### Volume per atom and density of crystals of space group Pmmn

We calculated volume per atom and density for 12 crystals of space group Pmmn with LDA, running VASP 6.6.1. The values follow.

| crystal | volume per atom (Å³) | density (g/cm³) |
|---|---|---|
| Ti2CN | 9.398 | 5.378 |
| ZrTiO4 | 10.102 | 5.564 |
| ZrNbO4 | 10.410 | 6.596 |
| ZrHfO4 | 10.669 | 8.657 |
| CoRh | 11.814 | 11.374 |
| Cu3Sn | 13.413 | 9.574 |
| Ta2O5 | 13.604 | 7.706 |
| PdSi | 13.725 | 8.137 |
| Ti3Cu2Ag | 14.217 | 7.369 |
| ZrHfS4 | 19.468 | 5.657 |
| ZrHfSe4 | 22.622 | 7.164 |
| InSb | 26.397 | 7.441 |

Density and volume per atom show no clear relation in this table. For reference: density equals mean atomic mass divided by volume per atom, times 1.6605 to go from u/Å³ to g/cm³. ZrTiO4 and ZrHfS4 have nearly the same density, 5.564 g/cm³ and 5.657 g/cm³, but clearly different volumes per atom, 10.102 Å³ and 19.468 Å³.